# Computed band gap, energy above the bulk and electron affinity for a set of sheets that contain hafnium

Calculations with PBE+D3(BJ) in the unnamed code supply the band gap, energy above the bulk and electron affinity of the 6 sheets that contain hafnium gathered in the following table.

<table>
<tr><th>crystal</th><th>form</th><th>band gap (eV)</th><th>energy above the bulk (J/m²)</th><th>electron affinity (eV)</th></tr>
<tr><td>HfS2</td><td>5 layers</td><td>0.99</td><td>0.42</td><td>5.2</td></tr>
<tr><td>HfSeS</td><td>3 layers</td><td>0.61</td><td>0.44</td><td>5.1</td></tr>
<tr><td>HfPt2Se6</td><td>2 layers</td><td>0.58</td><td>0.43</td><td>4.6</td></tr>
<tr><td>Hf3Se5S</td><td>2 layers</td><td>0.48</td><td>0.44</td><td>5.0</td></tr>
<tr><td>Hf2Se3S</td><td>3 layers</td><td>0.45</td><td>0.45</td><td>5.1</td></tr>
<tr><td>ZrHf2Se6</td><td>3 layers</td><td>0.30</td><td>0.46</td><td>5.1</td></tr>
</table>

With 0.46 J/m², ZrHf2Se6 has the highest energy above the bulk in the table, and HfS2 has the lowest, at 0.42 J/m². Where the band gap is larger, the energy above the bulk is usually lower. One exception is HfSeS: its band gap is larger than that of HfPt2Se6 (0.61 eV against 0.58 eV), yet its energy above the bulk, 0.44 J/m², is higher than that of HfPt2Se6, 0.43 J/m².